We report the Young's modulus, transverse speed of sound and formation energy of 16 crystals that contain bromine, calculated at the PBEsol level with Quantum ESPRESSO 7.5.

| crystal | structure | Young's modulus (GPa) | transverse speed of sound (km/s) | formation energy (eV/atom) |
|---|---|---|---|---|
| Cs2SnBr3Cl3 | Fmm2 | 16 | 1.2 | −1.51 |
| K2IBrO6 | R3m | 37 | 2.0 | −0.88 |
| LiBr | NiAs type | 43 | 2.2 | −1.67 |
| CaMgAsBr | Pmm2 | 13 | 1.3 | −1.05 |
| Cu2HgBr4 | I-42m | 18 | 1.1 | −0.45 |
| Cs3BrCl2 | P-3m1 | 25 | 1.5 | −1.99 |
| KAgBr2 | P4/mmm | 27 | 1.5 | −1.02 |
| Cs4I3Br | Im-3m | 20 | 1.3 | −1.75 |
| In2IBr | Amm2 | 25 | 1.3 | −0.66 |
| SrCa2AsBr3 | P4/mmm | 56 | 2.5 | −1.90 |
| K2PtI2Br2 | Cmmm | 16 | 1.2 | −1.15 |
| Ba2LiBrO6 | Fm-3m | 122 | 2.9 | −1.53 |
| Rb2IBrO6 | R3m | 36 | 1.8 | −0.89 |
| Zn3Br4F2 | I4/mmm | 41 | 1.9 | −1.26 |
| RbAg3Br4 | Pm-3m | 28 | 1.3 | −0.61 |
| Tl2BrCl | P4/mmm | 30 | 1.2 | −0.93 |

In general, Young's modulus and transverse speed of sound rise together in this set. For Tl2BrCl and CaMgAsBr, the trend is reversed: 30 GPa against 13 GPa in Young's modulus, but 1.2 km/s against 1.3 km/s in transverse speed of sound, so the transverse speed of sound of Tl2BrCl is lower.

The trend is also broken by RbAg3Br4, whose Young's modulus (28 GPa) is higher than that of Cs3BrCl2 (25 GPa) but whose transverse speed of sound (1.3 km/s) is lower than the 1.5 km/s found for Cs3BrCl2. The 3 crystals that contain oxygen have a mean Young's modulus of 65 GPa, the others 28 GPa. The highest Young's modulus in the table belongs to Ba2LiBrO6 (122 GPa), the lowest to CaMgAsBr (13 GPa).